Results for crystals that contain platinum: band gaps

For 11 crystals that contain platinum, the band gaps come from calculations with PBE0@PBE in GPAW 26.7.0. The table collects them. All structures come from an earlier relaxation with PBEsol. The mean atomic mass is not a result of the calculations. It follows from the formula.

```
crystal	structure	mean atomic mass (u)	band gap (eV)
PtGeF6	R-3m	48	4.292
Rb2PtCl4	P4/mmm	73	4.265
Rb2PtCl6	Fm-3m	64	3.991
Na2PtH4	I4/mmm	35	3.984
K2PtCl6	Fm-3m	54	3.877
Cs2Pt3S4	Fmmm	109	3.412
CsRbPt3S4	Fmm2	104	3.307
Rb2Pt3S4	Fmmm	98	3.160
Cs2PtBr6	Fm-3m	104	3.059
Cs2PdPt2S4	C2/m	99	2.997
HfPtSi	half-Heusler	134	2.219
```

The band gap is largest for PtGeF6 (4.292 eV) and smallest for HfPtSi (2.219 eV). Crystals with a higher mean atomic mass mostly have a smaller band gap. Cs2Pt3S4 and Cs2PdPt2S4 go against this. Cs2Pt3S4 has a higher mean atomic mass (109 u against 99 u), yet its band gap is larger (3.412 eV against 2.997 eV). The mean band gap is 4.044 eV for the 3 crystals that contain chlorine, and 3.304 eV for the others.